The values in the following table, the density of states near the Fermi level and Fermi velocity of 9 crystals of three elements, were obtained from rVV10 calculations in Quantum ESPRESSO 7.5. Before these calculations, the structures were relaxed with PBEsol, which is not the method used for the values themselves. The mean atomic mass in the table is not a result of the calculations but follows directly from the formula.

\begin{tabular}{lrrrr}
\hline
crystal & structure & mean atomic mass (u) & DOS within 0.2 eV of the Fermi level (states/eV per atom) & mean Fermi velocity (×10⁵ m/s) \\
\hline
Cu2AuSn & P4/mmm & 111 & 0.305 & 10.45 \\
ZrHfN2 & P4/mmm & 74 & 0.311 & 9.99 \\
Ag2AuSn & P4/mmm & 133 & 0.314 & 11.15 \\
SnPF & P-6m2 & 56 & 0.320 & 7.84 \\
SiPbAs2 & P3m1 & 96 & 0.354 & 6.55 \\
TaNbC2 & R3m & 74 & 0.421 & 5.43 \\
NbSiC2 & R3m & 36 & 0.468 & 3.32 \\
SnBiF & P-6m2 & 116 & 0.500 & 7.04 \\
TiTaRu2 & P4/mmm & 108 & 0.752 & 3.20 \\
\hline
\end{tabular}

Among these crystals, TiTaRu2 has the lowest Fermi velocity, 3.20 ×10⁵ m/s, and Ag2AuSn the highest, 11.15 ×10⁵ m/s. Crystals with a higher Fermi velocity tend to have a lower density of states near the Fermi level. SnBiF and TaNbC2 provide a counterexample. The Fermi velocity of SnBiF is higher (7.04 ×10⁵ m/s against 5.43 ×10⁵ m/s), but the density of states near the Fermi level of SnBiF is higher (0.500 states/eV per atom against 0.421 states/eV per atom). The mean Fermi velocity is 9.12 ×10⁵ m/s for the 4 crystals that contain tin and 5.70 ×10⁵ m/s for those that do not.